**Record of electron affinity, band gap and ionisation energy for films with (001) faces**

This entry records the electron affinity, band gap and ionisation energy of 7 films with (001) faces. The values came from HSE06@PBE calculations run in GPAW 26.7.0. Structures used here came from an earlier relaxation with PBE.

```
crystal      crystal structure              film  electron affinity (eV)  band gap (eV)  ionisation energy (eV)
Li2CO3(001)               C2/c             8.7 Å                    0.76            6.7                     7.5
SnSiO4(001)               P2_1             9.4 Å                    5.27            4.3                     9.5
GeO2(001)             P4_32_12             9.1 Å                    5.81            3.7                     9.5
AlGaO3(001)               C2/m            11.2 Å                    5.25            3.1                     8.4
GeSnO4(001)             I4_1/a            10.9 Å                    6.63            2.6                     9.2
Si3Ge(001)                C2/m  13.4 Å, H-capped                    3.44            1.6                     5.1
PbS(001)             rock salt            15.1 Å                    3.46            1.3                     4.7
```

The electron affinity ranged from 0.76 eV for Li2CO3(001) up to 6.63 eV for GeSnO4(001). The table showed a tendency for the electron affinity to be larger in crystals whose ionisation energy was higher. One case ran the other way: Li2CO3(001), with the higher ionisation energy (7.5 eV against 4.7 eV for PbS(001)), had an electron affinity of 0.76 eV, smaller than the 3.46 eV of PbS(001).